The following table reports calculated density and mean nearest-neighbour distance for 19 crystals of space group P6_3/mmc, obtained with SCAN in VASP. The mean atomic mass is determined by the composition and is therefore not an outcome of the calculations.

| crystal | mean atomic mass (u) | density (g/cm³) | mean nearest-neighbour distance (Å) |
|---|---|---|---|
| C | 12.0 | 3.5 | 1.535 |
| LiB | 8.9 | 1.4 | 1.933 |
| TiN | 30.9 | 4.6 | 2.019 |
| KO | 27.5 | 2.6 | 2.136 |
| WP2 | 81.9 | 8.3 | 2.241 |
| ZrC | 51.6 | 5.6 | 2.241 |
| P2Te | 63.2 | 4.1 | 2.317 |
| Co2Ge | 63.5 | 9.6 | 2.336 |
| Nb2SnC | 79.1 | 8.4 | 2.388 |
| ZrNi2Sb | 82.6 | 8.8 | 2.584 |
| ZrNi2Sn | 81.8 | 8.7 | 2.601 |
| ScRu2 | 82.4 | 8.6 | 2.663 |
| NbIr3 | 167.4 | 19.4 | 2.695 |
| Sn | 118.7 | 5.6 | 2.833 |
| Ag | 107.9 | 10.5 | 2.878 |
| ScTe | 86.3 | 5.7 | 2.917 |
| InSiPb | 116.7 | 8.0 | 3.038 |
| Mg3In | 46.9 | 3.6 | 3.128 |
| GaPb3 | 172.8 | 10.2 | 3.334 |

- The density and the mean atomic mass are positively correlated: where the density is higher, the mean atomic mass is usually higher too.
- For Co2Ge and Sn the trend is reversed: Co2Ge has the higher density of the two (9.6 g/cm³ against 5.6 g/cm³), while its mean atomic mass is lower (63.5 u against 118.7 u).
- The lower density of Sn despite its heavier atoms follows from the room they occupy: the volume per atom is 35.2 Å³, against 11.0 Å³ for Co2Ge. As density equals the mean atomic mass divided by the volume per atom, the larger volume outweighs the larger mass.
- Among the crystals considered, NbIr3 has the highest density (19.4 g/cm³), whereas LiB has the lowest density (1.4 g/cm³).